**Crystals of space group P31m that contain nitrogen and their entropy at 298 K, lattice parameter c and shear modulus**

Calculations with PET-OMAD-S in UPET provide the entropy at 298 K, lattice parameter c and shear modulus of 6 crystals of space group P31m that contain nitrogen, which are given in the table below.

| crystal | entropy at 298 K (J/(K·mol of atoms)) | c (Å) | shear modulus (GPa) |
|---|---|---|---|
| Al6As5N | 25.4 | 6.296 | 41 |
| Al6P5N | 20.3 | 6.097 | 43 |
| Al6AsN5 | 13.8 | 5.197 | 89 |
| Al6PN5 | 12.6 | 5.163 | 92 |
| Al5BN6 | 9.6 | 4.837 | 135 |
| AlB5N6 | 5.1 | 4.297 | 267 |

For these crystals, the shear modulus and the entropy at 298 K place the entries in opposite orders. The entropy at 298 K ranges from 5.1 J/(K·mol of atoms) for AlB5N6 to 25.4 J/(K·mol of atoms) for Al6As5N.